Mean nearest-neighbour distance and layer spacing of sheets that contain tellurium

11 sheets that contain tellurium, mean nearest-neighbour distance and layer spacing. All values calculated with rev-vdW-DF2 in VASP.

| crystal | form | mean nearest-neighbour distance (Å) | layer spacing (Å) |
|---|---|---|---|
| GeBiSbTe4 | turned 180°, Te over a deeper Te | 3.0051 | 14.16 |
| GeBi2Te3Se | turned 180°, Te over Se | 2.9988 | 14.07 |
| GeSb2Te3S | turned 180°, Te over Sb | 2.9110 | 13.75 |
| CaSiTe3 | 2 layers | 2.9075 | 10.78 |
| MnBi2Te2Se2 | 2 layers | 2.8848 | 13.30 |
| Zr4Te5Se3 | 2 layers | 2.7760 | 6.55 |
| HfTeSe | 2 layers | 2.7418 | 6.48 |
| NbTeSe | turned 180°, Se over a hollow | 2.6726 | 6.53 |
| ZrHfTe2S2 | 2 layers | 2.6546 | 6.46 |
| WTeSe | 4 layers | 2.6157 | 6.74 |
| Mn2TeSe | 2 layers | 2.4224 | 6.10 |

Mean nearest-neighbour distance and layer spacing tend to rise together: where mean nearest-neighbour distance is larger, layer spacing is mostly larger. One exception: HfTeSe, with mean nearest-neighbour distance 2.7418 Å, has a layer spacing of 6.48 Å, while WTeSe, with mean nearest-neighbour distance 2.6157 Å, has 6.74 Å. So HfTeSe has the larger mean nearest-neighbour distance but its layer spacing is smaller.